The table below lists the calculated formation energy and volume per atom of 15 crystals that contain titanium, obtained with r2SCAN in VASP.

| crystal | structure | formation energy (eV/atom) | volume per atom (Å³) |
|---|---|---|---|
| TiGeO4 | P6_3mc | -2.49 | 22.7 |
| TiAlAu2 | Heusler | -0.47 | 16.5 |
| Ti2N2O | Cmc2_1 | -2.07 | 16.4 |
| Hf2Ti5NbSi8 | Pmm2 | -0.48 | 15.6 |
| HfTi3Si4 | Pmmm | -0.49 | 15.2 |
| Ti6VW3Si6 | P312 | -0.65 | 14.9 |
| ZrTi2VSi8 | Amm2 | -0.47 | 14.5 |
| Ti3Be2Ga | P-3m1 | -0.23 | 13.7 |
| BaTi2PbO6 | Pmm2 | -3.00 | 12.9 |
| HfTi2VO8 | C222 | -3.28 | 11.9 |
| TiTaO4 | I4_1md | -3.18 | 11.4 |
| HfTiTaN3 | P-3m1 | -1.65 | 10.6 |
| TiNbCN | Cm | -1.27 | 10.4 |
| TiCuO2 | R3m | -1.93 | 10.1 |
| TiVC2 | Pmmm | -0.02 | 10.0 |

Reading down the column, TiGeO4 has the largest volume per atom, 22.7 Å³, and TiVC2 the smallest, 10.0 Å³. If the crystals are sorted by volume per atom, the formation energy column does not follow in any clear way. Similar volume per atom does not guarantee similar formation energy, as TiCuO2 (10.1 Å³, -1.93 eV/atom) and TiVC2 (10.0 Å³, -0.02 eV/atom) show.